Calculated density of states near the Fermi level and degree of spin polarisation near the Fermi level of crystals that contain nickel

Listed below are 10 crystals that contain nickel together with their density of states near the Fermi level and degree of spin polarisation near the Fermi level. Each value comes from a calculation with PBEsol in SIESTA 5.4.2.

```json
[
  {"crystal": "NiRh (R-3m)", "DOS within 0.2 eV of the Fermi level (states/eV per atom)": 1.72, "degree of spin polarisation (%)": 23},
  {"crystal": "MnCoNi2 (P3m1)", "DOS within 0.2 eV of the Fermi level (states/eV per atom)": 1.43, "degree of spin polarisation (%)": 13},
  {"crystal": "CoNiPd (I4mm)", "DOS within 0.2 eV of the Fermi level (states/eV per atom)": 1.26, "degree of spin polarisation (%)": 80},
  {"crystal": "CoNiPtRu (Pmm2)", "DOS within 0.2 eV of the Fermi level (states/eV per atom)": 1.26, "degree of spin polarisation (%)": 9},
  {"crystal": "Fe5Co2Ni3 (P4/mmm)", "DOS within 0.2 eV of the Fermi level (states/eV per atom)": 0.88, "degree of spin polarisation (%)": 35},
  {"crystal": "NbCo2Ni (P4/mmm)", "DOS within 0.2 eV of the Fermi level (states/eV per atom)": 0.87, "degree of spin polarisation (%)": 25},
  {"crystal": "Fe5Ni3 (C2)", "DOS within 0.2 eV of the Fermi level (states/eV per atom)": 0.79, "degree of spin polarisation (%)": 35},
  {"crystal": "FeCoNiCu (Pmm2)", "DOS within 0.2 eV of the Fermi level (states/eV per atom)": 0.77, "degree of spin polarisation (%)": 56},
  {"crystal": "Fe3Ni4Pt (P4/mmm)", "DOS within 0.2 eV of the Fermi level (states/eV per atom)": 0.70, "degree of spin polarisation (%)": 55},
  {"crystal": "La2TiNiO6 (P4/mmm)", "DOS within 0.2 eV of the Fermi level (states/eV per atom)": 0.18, "degree of spin polarisation (%)": 5}
]
```

No consistent pattern links the degree of spin polarisation near the Fermi level to the density of states near the Fermi level here. The degree of spin polarisation near the Fermi level ranges from 5 % for La2TiNiO6 to 80 % for CoNiPd.